# Computed minimum direct gap, effective hole mass and effective electron mass of crystals that contain germanium

Listed here are 12 crystals that contain germanium with their minimum direct gap, effective hole mass and effective electron mass. These are calculated values, obtained with HSE06 in VASP 6.6.1, not measurements. The mean atomic mass listed here follows from the formula alone and is not an output of the calculations.

| crystal | structure | minimum direct gap (eV) | hole mass (mₑ) | electron mass (mₑ) | mean atomic mass (u) |
|---|---|---|---|---|---|
| MgGeN2 | R-3m | 1.9 | 0.9 | 0.223 | 31.24 |
| GeSe2 | I-42d | 2.8 | 0.5 | 0.670 | 76.86 |
| SiGeSn2O8 | I-4m2 | 3.7 | 3.0 | 0.259 | 38.84 |
| MgGeS3 | R-3 | 2.1 | 0.6 | 0.515 | 38.62 |
| Si3GeC2 | Cmc2_1 | 2.2 | 0.6 | 0.293 | 30.15 |
| MgBe3Ge4P8 | C2 | 1.9 | 0.3 | 0.613 | 36.85 |
| Ge2Bi2O7 | Fd-3m | 4.5 | 2.6 | 0.545 | 61.38 |
| Li8GeSnO8 | Amm2 | 5.1 | 1.5 | 0.587 | 20.83 |
| GeSe2 | P4_12_12 | 2.5 | 0.8 | 0.561 | 76.86 |
| GeTe2 | P4_12_12 | 1.8 | 0.5 | 0.541 | 109.28 |
| TaIrGe | half-Heusler | 2.5 | 0.6 | 0.283 | 148.60 |
| MgGeAs2 | I-42d | 1.5 | 0.2 | 0.104 | 61.69 |

Among these crystals the minimum direct gap is largest for Li8GeSnO8 and smallest for MgGeAs2, with values of 5.1 eV and 1.5 eV. As a rule, crystals with a larger effective hole mass also have a larger minimum direct gap, though the tendency is not strict. MgGeN2 and GeSe2 (I-42d) show an exception. The effective hole mass is larger for MgGeN2 (0.9 mₑ, against 0.5 mₑ for GeSe2 (I-42d)), yet the minimum direct gap of MgGeN2 is smaller: 1.9 eV against 2.8 eV. Averaged over the 3 crystals that contain oxygen, the minimum direct gap is 4.4 eV, compared with 2.1 eV for the rest.